### Computed Poisson's ratio, transverse speed of sound and density for crystals of three elements

The table below lists the Poisson's ratio, transverse speed of sound and density of 14 crystals of three elements, as calculated with PET-OMAD-S in UPET 0.3.1.

```
crystal	structure	Poisson's ratio	transverse speed of sound (km/s)	density (g/cm³)
Ca2AsP5	Cm	0.31	2.626	3.257
Al2InN3	I-4m2	0.29	4.136	4.864
Sc4SbAs3	Pm-3m	0.27	2.916	5.182
Ca2AuN	Cmcm	0.26	2.347	6.330
In2TeC	R-3m	0.34	1.954	7.702
Hg5Te4S	Imm2	0.36	1.263	7.888
Hf2Ti5N7	Immm	0.26	4.222	8.287
ZrAlAu	half-Heusler	0.31	2.615	8.558
Nb3Ru2N5	R-3m	0.31	3.644	9.067
Ru3OsSi4	Im-3m	0.30	3.406	10.141
TaW2Si3	Cm	0.27	3.153	11.942
YInAu2	Heusler	0.38	1.448	12.183
ZrHf3N4	C2/c	0.26	3.473	12.356
Zn3Cu5Au4	P321	0.40	1.559	12.864
```

As a rule, though not without exceptions, the crystals with the higher transverse speed of sound are those with the lower Poisson's ratio. The tendency is not followed by Nb3Ru2N5 and Ca2AuN. Here Nb3Ru2N5 has the higher transverse speed of sound, 3.644 km/s compared with 2.347 km/s, while its Poisson's ratio of 0.31 is higher than the value of 0.26 for Ca2AuN. For the 5 crystals in the table that contain nitrogen, the mean Poisson's ratio amounts to 0.28. The remaining crystals average 0.33.